# Films that contain aluminium: mean nearest-neighbour distance and surface energy

10 films that contain aluminium with their mean nearest-neighbour distance and surface energy, calculated with PET-OMAD-S+D3(BJ) in UPET.

```
crystal           crystal structure    film  mean nearest-neighbour distance (Å)  surface energy (J/m²)
ScAlN2(110)                  P4/mmm   6.4 Å                                 2.05                  1.800
Al3In2As4P(010)                Imm2   8.2 Å                                 2.45                  0.966
AlP(110)                zinc blende   9.7 Å                                 2.33                  1.310
Sc2AlInN4(11-20)               P3m1   8.7 Å                                 1.98                  1.888
Al3As2P(11-20)                 P3m1   7.9 Å                                 2.38                  1.107
AlGaInN3(001)                  P2_1   9.8 Å                                 1.90                  2.420
AlGa2As3(010)                  Imm2   6.0 Å                                 2.43                  0.929
AlGaO3(0001)                    R-3  13.3 Å                                 1.86                  1.547
AlInP2(100)                  Pmn2_1   6.0 Å                                 2.37                  1.054
AlGa2As2P(11-20)               P3m1   4.0 Å                                 2.35                  0.889
```

Where mean nearest-neighbour distance is larger, surface energy is mostly lower. For Al3In2As4P(010) the mean nearest-neighbour distance is larger than for AlGa2As2P(11-20) (2.45 Å, 2.35 Å), but the surface energy is higher (0.966 J/m², 0.889 J/m²). Averaged over the 3 crystals that contain nitrogen, surface energy is 2.036 J/m². The remaining crystals average 1.115 J/m².